# Computed elastic constant C44 and elastic constant C11 in crystals that contain gallium

This table gives calculated values of the elastic constant C44 and elastic constant C11 for 12 crystals that contain gallium. The calculations used MACE-MPA-0 as implemented in MACE.

| crystal | structure | C44 (GPa) | C11 (GPa) |
|---|---|---|---|
| GaFe3Co4 | P4/mmm | 147 | 377.91 |
| GaInN2 | P4/mmm | 131 | 334.97 |
| YGaIn2N4 | I4/mmm | 106 | 226.27 |
| GaIr | CsCl type | 70 | 278.40 |
| DyGaO3 | R3c | 60 | 281.28 |
| Sr3Ga2O6 | I4/mmm | 55 | 160.17 |
| AlGa2AsP2 | I-4m2 | 54 | 145.84 |
| AlGa4P2N3 | R3m | 49 | 154.22 |
| Ga3BAs4 | P-43m | 47 | 106.16 |
| GaInBi2O6 | R3 | 38 | 217.50 |
| ScGa4InN6 | P3m1 | 33 | 227.59 |
| GaCuO2 | P3m1 | 9 | 100.75 |

Of the crystals in the table, GaFe3Co4 has the highest elastic constant C11 at 377.91 GPa, and GaCuO2 has the lowest, at 100.75 GPa. The elastic constant C44 generally follows the elastic constant C11. A higher elastic constant C11 usually comes with a higher elastic constant C44, though not in every case. The trend does not hold everywhere. Compared with AlGa2AsP2, ScGa4InN6 has a higher elastic constant C11 (227.59 GPa against 145.84 GPa), but its elastic constant C44 is lower (33 GPa against 54 GPa). DyGaO3 and YGaIn2N4 also go against the trend. DyGaO3 has the higher elastic constant C11 of the two, 281.28 GPa against 226.27 GPa, and still its elastic constant C44 is lower, with 60 GPa for DyGaO3 and 106 GPa for YGaIn2N4.